# Work function and density of states near the Fermi level across films that contain zirconium

For 9 films that contain zirconium we have calculated the work function and density of states near the Fermi level with RPBE, and the runs were done in SIESTA 5.4.2. The results are tabulated below. The geometries used here come from an earlier relaxation with PBE.

| crystal | crystal structure | film | work function (eV) | DOS within 0.2 eV of the Fermi level (states/eV per atom) |
|---|---|---|---|---|
| ZrHfC2(001) | – | 9 Å, Zr at the surface | 3.325 | 0.157 |
| Zr2CN(010) | C2/m | 4.9 Å | 2.548 | 0.387 |
| ZrTi2C3(10-10) | P-3m1 | 11.0 Å | 3.339 | 0.493 |
| ZrS(110) | P4/nmm | 10.2 Å | 2.880 | 0.589 |
| ZrHfTi2Si4(010) | – | 10 Å, Zr at the surface | 3.313 | 0.608 |
| ZrTiSi2(010) | Pmc2_1 | 10.4 Å | 3.335 | 0.735 |
| Zr2CoP(010) | P2_1/m | 7.3 Å | 3.034 | 0.872 |
| Cs2ZrAsP(010) | Immm | 8.0 Å | 2.358 | 1.060 |
| ZrCrRu2(110) | P4/mmm | 6.7 Å | 3.708 | 1.422 |

- Work function and density of states near the Fermi level do not appear to be connected in any clear way across these crystals.
- Of the crystals listed, ZrCrRu2(110) has the highest density of states near the Fermi level, at 1.422 states/eV per atom, whilst ZrHfC2(001) has the lowest, at 0.157 states/eV per atom.
- Mean density of states near the Fermi level: 0.346 states/eV per atom for the 3 crystals that contain carbon, 0.881 states/eV per atom for all the others.